The table below lists the elastic constant C12 and lattice parameter a of 12 crystals of the CsCl type, as I calculated them with PBEsol in CP2K 2026.2.

```
crystal  C12 (GPa)  a (Å)
MnHg         83.23  3.284
ZnAg        112.28  3.123
TiZn        116.51  3.105
MnZn        124.22  2.966
RuGe        128.97  3.022
ZnCu        135.74  2.918
ZnAu        144.16  3.129
AlNi        145.89  2.870
AlPd        151.88  3.054
FeCo        181.23  2.807
TiRe        183.26  3.084
WMo         191.98  3.141
```

Of the crystals listed, WMo has the highest elastic constant C12 (191.98 GPa) and MnHg the lowest elastic constant C12 (83.23 GPa). There is no clear tendency linking the lattice parameter a with the elastic constant C12 among these crystals. In lattice parameter a, ZnAg and WMo are almost equal, at 3.123 Å and 3.141 Å. In elastic constant C12 they are not, at 112.28 GPa and 191.98 GPa.